**Crystals that contain arsenic: density of states near the Fermi level, Debye temperature and Young's modulus**

Calculated density of states near the Fermi level, Debye temperature and Young's modulus for 12 crystals that contain arsenic follow. Method: PBEsol, program: VASP.

| crystal | structure | DOS within 0.2 eV of the Fermi level (states/eV per atom) | elastic Debye temperature (K) | Young's modulus (GPa) |
|---|---|---|---|---|
| Ga3InSb3As | P3m1 | 0.067 | 238.03 | 68 |
| SrRhAs | P6_3/mmc | 0.909 | 258.36 | 83 |
| CoAs | wurtzite | 0.905 | 294.22 | 97 |
| InBAs2 | P-4m2 | 0.046 | 337.60 | 111 |
| Ga4As3N | P-43m | 0.130 | 347.05 | 112 |
| NiAs | NiAs type | 0.560 | 360.27 | 144 |
| Al2GaAsN2 | I-4m2 | 0.153 | 489.72 | 147 |
| Sc2AsO | R-3m | 0.441 | 492.73 | 171 |
| GaBAsP | R3m | 0.071 | 515.63 | 180 |
| TaAs2 | I4/mmm | 0.438 | 373.89 | 232 |
| TaAs | WC type | 0.142 | 389.14 | 286 |
| Ta2AsP | Imm2 | 0.135 | 402.86 | 287 |

Debye temperature ranges from 238.03 K for Ga3InSb3As to 515.63 K for GaBAsP. The table shows a tendency for Young's modulus to follow Debye temperature. Crystals with a higher Debye temperature mostly have a higher Young's modulus. Al2GaAsN2 and TaAs2 go against this tendency. Al2GaAsN2 has the higher Debye temperature (489.72 K against 373.89 K), yet its Young's modulus is lower: 147 GPa against 232 GPa. Comparing Sc2AsO with TaAs gives a further exception. With 492.73 K, the Debye temperature of Sc2AsO is higher than the 389.14 K of TaAs, but the Young's modulus of Sc2AsO is lower: 171 GPa versus 286 GPa.